### Single layers: ionisation energy, mean nearest-neighbour distance and band gap

We calculated the ionisation energy, mean nearest-neighbour distance and band gap of 11 single layers with PBE, using CP2K 2026.2. The results are shown in the table below.

```
crystal        ionisation energy (eV)  mean nearest-neighbour distance (Å)  band gap (eV)
BAs                             4.967                               1.9572          0.770
GeSnSb4Te4Se4                   5.086                               2.9053          0.293
BiSb3Te4S2                      5.209                               2.9747          0.766
Y2Te2Se                         5.561                               2.9893          1.002
Y2Te2S                          5.743                               2.9624          0.703
CrClO                           5.798                               2.1079          0.855
SnPbI4                          6.101                               3.2462          2.180
ScTeCl                          6.964                               2.4551          2.046
Cd2Br3Cl                        7.496                               2.7695          3.299
YClO                            7.585                               2.5066          5.043
TiO2                            7.998                               1.8216          3.439
```

As a rule, crystals with a larger band gap also have a higher ionisation energy, though the rule does not hold in every case. BAs does not follow this pattern. Its band gap of 0.770 eV is larger than the 0.703 eV of Y2Te2S, yet its ionisation energy, 4.967 eV, is lower than that of Y2Te2S (5.743 eV). It helps to compare groups. Among the 3 crystals that contain oxygen, the band gap averages 3.112 eV, whereas the remaining crystals average 1.382 eV. The crystal with the largest band gap is YClO (5.043 eV), and the one with the smallest band gap is GeSnSb4Te4Se4 (0.293 eV).